# A computational survey of maximum atomic spin moment and formation energy in crystals of three elements

For 15 crystals of three elements, the maximum atomic spin moment and formation energy given below were computed with VASP at the PBE level.

| crystal | structure | max. spin moment of an atom (μB) | formation energy (eV/atom) |
|---|---|---|---|
| V2BeIn2 | Cmce | 0.00 | 0.15 |
| InFe22C6 | Fm-3m | 2.88 | 0.10 |
| CoNiPd2 | P4/mmm | 1.96 | 0.06 |
| Cr6Fe11C5 | C2/m | 1.51 | 0.03 |
| FeCo6Ni5 | P3m1 | 2.49 | −0.01 |
| Cs3NiPb4 | Cmcm | 0.00 | −0.09 |
| Fe7Co4Pt3 | P4/mmm | 3.02 | −0.12 |
| MnMoN | I-4m2 | 2.49 | −0.24 |
| Fe3MoB3 | Cmcm | 1.80 | −0.30 |
| TiCrC2 | Fd-3m | 0.93 | −0.40 |
| Ca5V2Bi6 | Pbam | 1.94 | −0.40 |
| NiSbO3 | R3 | 1.44 | −1.03 |
| MnFe5O8 | F-43m | 3.68 | −1.32 |
| Ba3VO5 | I4/mcm | 0.84 | −2.65 |
| ScCrO3 | R3c | 2.79 | −2.73 |

A comparison of the maximum atomic spin moment with the formation energy yields no discernible pattern across this set. Crystals that contain iron, 6 in number, show a mean maximum atomic spin moment of 2.56 μB, whereas the others show a mean of 1.38 μB.